Table of formation energy, maximum zone-centre phonon frequency without LO shift, mean nearest-neighbour distance and minimum optical phonon frequency for crystals of space group I4/mmm

This table holds calculated formation energy, maximum zone-centre phonon frequency without LO shift, mean nearest-neighbour distance and minimum optical phonon frequency for 16 crystals of space group I4/mmm. I ran the calculations in CP2K at the PBE level.

```
crystal,formation energy (eV/atom),"max. phonon at Γ, no LO shift (cm⁻¹)",mean nearest-neighbour distance (Å),min. optical phonon at Γ (cm⁻¹)
Zr2Pb3O7,-2.1421,667.6,2.2155,-106.9
CaReBiSb,0.1290,172.6,2.9804,-98.4
Y2CuS4,-1.3492,470.3,2.4600,-96.4
ScCu2PS2,-0.5546,325.5,2.4325,41.5
LaPd2Ge2,-0.8308,209.1,2.7211,44.9
Sc2AlN3,-1.6473,706.6,2.1007,53.3
LuNi2Ge2,-0.5869,259.2,2.5069,69.3
CoPt2Si6,-0.4032,402.5,2.4173,80.4
TaGa3,-0.1458,228.9,2.7120,99.3
W2Mo,0.0010,243.2,2.7475,145.1
Re2Si,-0.1714,329.4,2.5636,157.8
TaW2,-0.1104,206.0,2.7636,159.2
AlRe2,-0.2320,339.6,2.6407,203.3
TiMo2,-0.1614,257.1,2.7115,215.0
Al2Mo,-0.0867,299.5,2.6928,241.6
Al2Ru,-0.6672,436.4,2.6059,248.5
```

No crystal here has a formation energy above that of CaReBiSb (0.1290 eV/atom) or below that of Zr2Pb3O7 (-2.1421 eV/atom). In most pairs of crystals, the one with the larger mean nearest-neighbour distance also has the higher formation energy.

One deviation concerns LaPd2Ge2 and Re2Si: with 2.7211 Å against 2.5636 Å, LaPd2Ge2 has the larger mean nearest-neighbour distance, yet its formation energy, -0.8308 eV/atom, is lower than the -0.1714 eV/atom of Re2Si. Separating out the 3 crystals that contain molybdenum gives a mean formation energy of -0.0824 eV/atom for them and -0.6701 eV/atom for the rest.

In the phonon table, negative frequencies stand for imaginary ones. An imaginary frequency means that the structure is not stable in this form.